**Calculated densities of states near the Fermi level across crystals that contain bismuth**

The values of densities of states near the Fermi level in the table come from PBEsol calculations in PySCF on 7 crystals that contain bismuth. Before these calculations, we relax the crystal structures with PBE. We derive the mean atomic mass from the formula, not from the calculations. The calculations do not tell whether each of these crystals can actually be made. Some of them exist only on paper.

```
crystal             DOS within 0.2 eV of the Fermi level (states/eV per atom)  mean atomic mass (u)
TiAlBi2O6 (P4/mmm)                                                       0.28                 58.88
YBi (rock salt)                                                          0.16                148.94
LaBi (rock salt)                                                         0.17                173.94
ZnHgBiBr (P3m1)                                                          0.19                138.71
FeBiAsS (P4/nmm)                                                         0.56                 92.95
ZnHgBiCl (P3m1)                                                          0.24                127.60
ErBi (rock salt)                                                         6.01                188.12
```

Sorting by the density of states near the Fermi level leaves the mean atomic mass without any clear pattern. The table places ErBi at the top in density of states near the Fermi level, with 6.01 states/eV per atom, and YBi at the bottom, with 0.16 states/eV per atom.